## Calculated gap between filled and empty levels, maximum shift of a host atom, outward shift of the neighbours and defect formation energy of selenium vacancies in crystals that contain sulfur

Below we give the gap between filled and empty levels, maximum shift of a host atom, outward shift of the neighbours and defect formation energy for 7 selenium vacancies in crystals that contain sulfur, as calculated with rev-vdW-DF2 in VASP.

```
crystal	crystal structure	defect	gap between filled and empty levels (eV)	max. shift of a host atom (Å)	mean outward shift of neighbours (Å)	defect formation energy (eV)
Sb4Te2Se3S	Cm	Se vacancy (site 3 of 3), cell of 29 atoms	0.485	0.480	-0.14	1.65
W2Se3S	Pmn2_1	Se vacancy (site 2 of 3), cell of 23 atoms	0.633	0.137	-0.08	2.89
WSeS	P-6m2	Se vacancy, cell of 23 atoms	0.721	0.102	-0.08	2.72
W3MoSe5S3	P3m1	Se vacancy (site 5 of 5), cell of 35 atoms	0.508	0.096	-0.09	2.77
WMo2Se2S4	P3m1	Se vacancy (next to 3 Mo), cell of 35 atoms	0.028	0.059	-0.06	2.68
Mo4Te4Se3S	Pm	Se vacancy (site 3 of 3), cell of 23 atoms	0.000	0.057	-0.03	3.26
Mo4Se7S	P3m1	Se vacancy (site 1 of 7), cell of 35 atoms	0.326	0.049	-0.02	2.89
```

With −0.02 Å, the Se vacancy in Mo4Se7S reaches the largest outward shift of the neighbours of the set. The Se vacancy in Sb4Te2Se3S marks the other end with −0.14 Å. A larger maximum shift of a host atom mostly goes with a smaller outward shift of the neighbours in this set. Compared with the Se vacancy in W3MoSe5S3, the Se vacancy in W2Se3S has a larger maximum shift of a host atom (0.137 Å against 0.096 Å), yet a larger outward shift of the neighbours (−0.08 Å against −0.09 Å), contrary to the trend. The 4 crystals that contain molybdenum have a mean outward shift of the neighbours of −0.05 Å, and the remaining ones a mean outward shift of the neighbours of −0.10 Å.

We consider only neutral defects, and their energies use the pure elements as reference for added or removed atoms.